Calculated density of states near the Fermi level and work function for films that contain tin

Let's look at 8 films that contain tin. We use SIESTA 5.4.2 with RPBE to calculate their density of states near the Fermi level and work function, and the table sums them up. Before these calculations, we relax the crystal structures with a different method, PBEsol.

| crystal | crystal structure | film | DOS within 0.2 eV of the Fermi level (states/eV per atom) | work function (eV) |
|---|---|---|---|---|
| Ti3Sn(0001) | P6_3/mmc | 4.7 Å | 1.97 | 3.7 |
| CoCuSn2(10-10) | P-3m1 | 10.3 Å | 0.74 | 3.9 |
| Mn2FeSn(100) | Ama2 | 6.3 Å | 0.93 | 4.0 |
| Mn3Sn(0001) | P6_3/mmc | 4.2 Å | 1.19 | 4.1 |
| CuAg2Sn(010) | P2_1/m | 9.1 Å | 0.26 | 4.2 |
| CuAuSn2(11-20) | P-3m1 | 4.2 Å | 0.50 | 4.2 |
| Cu3AuSn4(010) | C2/m | 8.4 Å | 0.43 | 4.2 |
| WSnO4(100) | Cmmm | 6.8 Å | 0.23 | 4.8 |

Of all these crystals, Ti3Sn(0001) shows the smallest work function at 3.7 eV, while WSnO4(100) reaches 4.8 eV, the largest work function here. When the work function goes up, the density of states near the Fermi level mostly goes down. Take Mn3Sn(0001) and CoCuSn2(10-10). The work function of Mn3Sn(0001) is larger, 4.1 eV against 3.9 eV, but its density of states near the Fermi level, 1.19 states/eV per atom, is higher than that of CoCuSn2(10-10), 0.74 states/eV per atom.